Crystals of space group I4/m: computed density and mean nearest-neighbour distance

For 15 crystals of space group I4/m, the density and mean nearest-neighbour distance given here come from PET-OMat-S calculations run in UPET. The mean atomic mass is not a calculated result but follows from the formula.

```
crystal       density (g/cm³)  mean atomic mass (u)  mean nearest-neighbour distance (Å)
Li6NCl3                 1.706                    16                                2.087
In2TeS4                 4.079                    69                                2.548
ZrTiPb2O6               8.016                    65                                2.138
Sr2TaAlO6               6.551                    48                                2.106
Sr2MnTeO6               5.582                    45                                2.111
Li6I3N                  3.339                    44                                2.237
Sr2TiIrS6               4.812                    61                                2.512
Na4IrO4                 4.605                    39                                2.100
SnO2                    5.303                    50                                2.085
KRu4O8                  5.986                    44                                2.048
Fe4Co                   8.127                    56                                2.457
MnCrFe8Si2B4            6.940                    41                                2.112
Ba2CaReS6               4.556                    69                                2.578
Sr2CaReS6               4.140                    59                                2.544
Sr2CdWO6                6.616                    57                                2.112
```

A larger mean nearest-neighbour distance generally goes with a higher mean atomic mass across these crystals. The tendency does not hold for MnCrFe8Si2B4 and SnO2. With a larger mean nearest-neighbour distance (2.112 Å against 2.085 Å), MnCrFe8Si2B4 still has a lower mean atomic mass (41 u against 50 u). Ba2CaReS6 has the largest mean nearest-neighbour distance in the table (2.578 Å), and KRu4O8 has the smallest mean nearest-neighbour distance (2.048 Å). Li6NCl3 and Sr2TaAlO6 nearly match in mean nearest-neighbour distance, at 2.087 Å and 2.106 Å, while their mean atomic masses of 16 u and 48 u are well apart. These results do not tell whether each crystal can be prepared, and some of the structures exist only on paper.